For 13 crystals that contain rubidium, the table gives the mean nearest-neighbour distance, maximum zone-centre phonon frequency without LO shift and shear modulus as calculated with PET-MAD-S 1.6 in UPET 0.3.1. The formula fixes the mean atomic mass, so no calculation enters it.

```
crystal     structure  mean nearest-neighbour distance (Å)  max. phonon at Γ, no LO shift (cm⁻¹)  shear modulus (GPa)  mean atomic mass (u)
RbTlTe           Pnma                                 3.35                                 117.3                    5                139.15
Cs5RbI6          P2/m                                 3.93                                  76.5                    8                125.95
Cs3RbI4         Im-3m                                 3.95                                  74.3                    8                123.97
Rb2Pd3Te4        Fddd                                 2.92                                 199.4                    8                111.18
Cs5RbBr6         P2/m                                 3.69                                  97.5                   10                102.45
Rb2CaHfSe4       C2/m                                 2.90                                 223.6                   27                 88.17
Cs5RbCl6         P2/m                                 3.53                                 165.4                   13                 80.23
CsRbCl2        P4/mmm                                 3.47                                 156.6                   10                 72.32
RbLaAl2Ge2       Pmm2                                 2.79                                 376.2                   36                 70.60
Rb2ClF         P4/mmm                                 3.12                                 182.9                   12                 56.35
CsRbSnF6         P3m1                                 2.21                                 550.0                   14                 50.12
Rb2AgPdF6      I4/mmm                                 2.28                                 463.2                   20                 49.92
RbTi2PC          P4mm                                 2.37                                 530.6                   16                 44.84
```

We find the highest shear modulus for RbLaAl2Ge2, at 36 GPa, and the lowest shear modulus for RbTlTe, at 5 GPa. On the whole, the crystals with the higher shear modulus have the lower mean atomic mass. Rb2CaHfSe4 and Rb2ClF break the tendency. The shear modulus is higher for Rb2CaHfSe4 (27 GPa, against 12 GPa), while the mean atomic mass is higher for Rb2CaHfSe4 (88.17 u, against 56.35 u). We follow one element down its group in Cs5RbCl6 13 GPa, Cs5RbBr6 10 GPa, Cs5RbI6 8 GPa. The shear modulus falls at every step. Keep in mind that calculations like these do not reveal whether the crystals can all be made. Some of them exist only on paper.